# Results for crystals that contain tungsten: volume per atom and density of states near the Fermi level

We calculated the volume per atom and density of states near the Fermi level of 11 crystals that contain tungsten with PBEsol, using GPAW 26.7.0. The values are collected below.

```
crystal	structure	volume per atom (Å³)	DOS within 0.2 eV of the Fermi level (states/eV per atom)
ZrW2MoN4	P3m1	10.32	0.359
WC	Cmcm	10.96	0.423
Zr2HfWC4	Cm	11.81	0.296
TiWC	R3m	12.43	0.687
WSi	WC type	14.71	0.324
TaAl6W	C2/m	15.29	0.410
WMo7	P2/m	15.36	0.631
TaAl6W	P-6m2	15.40	0.610
WMo3	Immm	15.41	0.565
TiW3	Cmmm	15.67	0.766
Ag3W5	C2/m	16.00	0.707
```

There is a general tendency for the density of states near the Fermi level to be higher in crystals where the volume per atom is larger. An exception appears with WSi, whose volume per atom of 14.71 Å³ exceeds that of WC (10.96 Å³). Its density of states near the Fermi level, 0.324 states/eV per atom, is nevertheless lower than that of WC, 0.423 states/eV per atom. The highest density of states near the Fermi level in the table belongs to TiW3 (0.766 states/eV per atom), the lowest to Zr2HfWC4 (0.296 states/eV per atom).